# Minimum direct gaps across crystals of two elements

Unnamed-code calculations with HSE06+SOC gave the minimum direct gaps of the 12 crystals of two elements set out in the table. Before these calculations, all structures were relaxed with PBE. The column of mean atomic mass comes from the chemical formula, not from the calculations.

| crystal | structure | minimum direct gap (eV) | mean atomic mass (u) |
|---|---|---|---|
| YbS | rock salt | 0.5 | 103 |
| GeSe | R3m | 0.7 | 76 |
| GeS | R3m | 0.7 | 52 |
| GeTe | R3m | 0.9 | 100 |
| Si3Sn | P-4m2 | 1.0 | 51 |
| YbTe | rock salt | 1.1 | 150 |
| Si3Ge | P-4m2 | 1.2 | 39 |
| ZnSe | zinc blende | 2.1 | 72 |
| ZnO | zinc blende | 2.3 | 41 |
| AlAs | zinc blende | 2.5 | 51 |
| AlN | zinc blende | 5.3 | 20 |
| ZnF2 | fluorite | 6.5 | 34 |

By and large, the minimum direct gap falls as the mean atomic mass rises. Crystals whose mean atomic mass is higher tend to have a minimum direct gap that is smaller. YbTe goes against this: its mean atomic mass is higher than that of GeS (150 u against 52 u), yet its minimum direct gap is larger (1.1 eV against 0.7 eV). The minimum direct gap is largest for ZnF2 (6.5 eV) and smallest for YbS (0.5 eV). Splitting the table, the 3 crystals that contain zinc average 3.6 eV in minimum direct gap, and the rest average 1.5 eV.